## Calculated density and mean nearest-neighbour distance for crystals that contain carbon

We calculated the density and mean nearest-neighbour distance of 7 crystals that contain carbon with LDA, using CP2K. The results are collected in the table.

| crystal | structure | density (g/cm³) | mean nearest-neighbour distance (Å) |
|---|---|---|---|
| Si5C | Imm2 | 2.67 | 2.04 |
| YCI | C2/m | 5.46 | 2.22 |
| Si4GeC3 | Pmm2 | 3.50 | 1.94 |
| GeC3 | P-4m2 | 5.46 | 1.70 |
| SiC | P6_3/mmc | 2.08 | 1.77 |
| SiGeC | P3m1 | 4.09 | 2.01 |
| FeTe2C2N2 | C2/m | 4.90 | 1.51 |

The mean density was 3.08 g/cm³ among the 4 crystals that contain silicon and 5.27 g/cm³ among the rest. Sorting the crystals by mean nearest-neighbour distance did not bring the density into any clear order.